### Mean nearest-neighbour distance and density for crystals of space group Cm

We calculated the mean nearest-neighbour distance and density of 11 crystals of space group Cm at the PBEsol+D3(BJ) level with SIESTA. The values are listed in the table below. The mean atomic mass requires no calculation, being determined by the composition of each crystal.

| crystal | mean nearest-neighbour distance (Å) | mean atomic mass (u) | density (g/cm³) |
|---|---|---|---|
| ZnHgS2 | 2.39 | 82.52 | 6.275 |
| Cd4Te2SeS | 2.62 | 101.98 | 5.724 |
| GaIn4Sb2As3 | 2.60 | 99.73 | 5.707 |
| AlIn4Sb2As3 | 2.60 | 95.45 | 5.466 |
| AlIn4BAs5P | 2.39 | 75.22 | 5.290 |
| AlGaIn4As5P | 2.51 | 80.13 | 5.244 |
| AlIn4Sb2P3 | 2.52 | 82.27 | 5.042 |
| Mg2ZnCdO4 | 1.99 | 36.30 | 4.757 |
| Mg2ZnCdSe4 | 2.51 | 67.79 | 4.441 |
| MgZnO2 | 1.96 | 30.42 | 4.313 |
| Mg2ZnCdS4 | 2.39 | 44.33 | 3.353 |

Crystals with a higher density generally also have a higher mean atomic mass, although the trend is not without exceptions. ZnHgS2 and GaIn4Sb2As3 depart from this trend: ZnHgS2 has the higher density (6.275 g/cm³ against 5.707 g/cm³), yet its mean atomic mass is lower (82.52 u against 99.73 u). Because density equals the mean atomic mass divided by the volume per atom, the larger volume per atom of GaIn4Sb2As3 (29.02 Å³, compared with 21.84 Å³ for ZnHgS2) makes it the less dense of the two, even though its atoms are heavier. AlIn4BAs5P and AlIn4Sb2P3 also run counter to the trend: although the density of AlIn4BAs5P is higher (5.290 g/cm³ compared with 5.042 g/cm³), its mean atomic mass, at 75.22 u, is lower than that of AlIn4Sb2P3, at 82.27 u. The volume per atom is 27.10 Å³ for AlIn4Sb2P3 and 23.61 Å³ for AlIn4BAs5P. This difference outweighs the heavier atoms of AlIn4Sb2P3, which is why AlIn4Sb2P3 is the less dense crystal, density being the ratio of mean atomic mass to volume per atom. The mean density is 4.216 g/cm³ for the 4 crystals that contain magnesium and 5.535 g/cm³ for those that do not.